## Crystals that contain ruthenium: shear modulus, elastic constant C44 and bulk modulus

What follows is a table of 12 crystals that contain ruthenium. The shear modulus, elastic constant C44 and bulk modulus given for each were calculated in UPET with PET-OMat-S.

| crystal | structure | shear modulus (GPa) | C44 (GPa) | bulk modulus (GPa) |
|---|---|---|---|---|
| TaAl2Ru3 | P4/mmm | 112.3 | 98.72 | 211 |
| ZrTiRuN3 | P3m1 | 108.3 | 126.47 | 251 |
| AlCoRu | I4mm | 91.8 | 144.30 | 180 |
| FeRu2Sn | Heusler | 83.9 | 101.97 | 199 |
| TaAlCoRu | P4mm | 83.0 | 85.92 | 200 |
| Co6Cu5Ru3 | P3m1 | 81.8 | 65.30 | 177 |
| AlCoCuRu | P4mm | 64.8 | 130.98 | 174 |
| Co3RuSi8 | R-3m | 60.3 | 68.67 | 159 |
| AlAgPtRu | F-43m | 44.5 | 74.75 | 176 |
| ScRuBi2O6 | R3 | 44.4 | 57.01 | 114 |
| Nb8Ru | I4/mmm | 37.6 | 24.50 | 187 |
| NiRu2Si6 | I4/mmm | 30.5 | 45.58 | 164 |

Of all the crystals in the table, ZrTiRuN3 has the highest bulk modulus, 251 GPa, and ScRuBi2O6 the lowest, 114 GPa. The shear modulus tends to follow the bulk modulus. Crystals whose bulk modulus is higher mostly show a higher shear modulus, though not in every case. Compare Nb8Ru with AlCoCuRu. The bulk modulus is 187 GPa for Nb8Ru and 174 GPa for AlCoCuRu, so that of Nb8Ru is higher. Even so, the shear modulus of Nb8Ru, 37.6 GPa, is lower than that of AlCoCuRu, 64.8 GPa. In bulk modulus, Co6Cu5Ru3 and AlAgPtRu are almost alike, at 177 GPa and 176 GPa. In shear modulus they are not: Co6Cu5Ru3 has 81.8 GPa, AlAgPtRu has 44.5 GPa.